Calculated change in volume per atom and distance to the site's neighbours of point defects in crystals that contain gold

Listed below are 15 point defects in crystals that contain gold together with their change in volume per atom and distance to the site's neighbours. These values were obtained from PBEsol calculations in GPAW 26.7.0.

| crystal | crystal structure | defect | change in volume (%) | mean distance to neighbours (Å) |
|---|---|---|---|---|
| InAuTe2 | R3m | Pt-doped, cell of 28 atoms | −1.0 | 2.58 |
| Li2GaAu | F-43m | Si-doped, cell of 32 atoms | −0.8 | 2.62 |
| Cu3Au | P-6m2 | 25% Pt | −1.3 | 2.70 |
| Au2P3 | C2/m | 16.7% Te | 9.1 | 2.76 |
| Cu2AuSn3 | P6_3/mmc | In-doped, cell of 36 atoms | −0.2 | 2.76 |
| CuAu2Sn3 | P6_3/mmc | 8.33% Ga | 0.3 | 2.81 |
| GaInAu | half-Heusler | Pb-doped, cell of 24 atoms | 1.2 | 2.82 |
| CuAu3 | Cmmm | 25% Pt | 1.2 | 2.85 |
| ScAuSn | half-Heusler | Bi-doped, cell of 24 atoms | 1.1 | 2.86 |
| ZrAu2 | I4/mmm | Cu-doped, cell of 27 atoms | −0.8 | 2.86 |
| KIn6Au4 | P-6m2 | 8.33% Cd | −0.4 | 2.89 |
| LiAuSn2 | P-3m1 | Cd-doped, cell of 36 atoms | 1.3 | 2.95 |
| NaAuTe | P6_3/mmc | I-doped, cell of 24 atoms | 1.0 | 3.25 |
| BaAuAs | P6_3/mmc | La-doped, cell of 24 atoms | −2.0 | 3.37 |
| RbAu | CsCl type | 12.5% Pt | −2.0 | 3.45 |

No clear relation between distance to the site's neighbours and change in volume per atom is apparent in this table.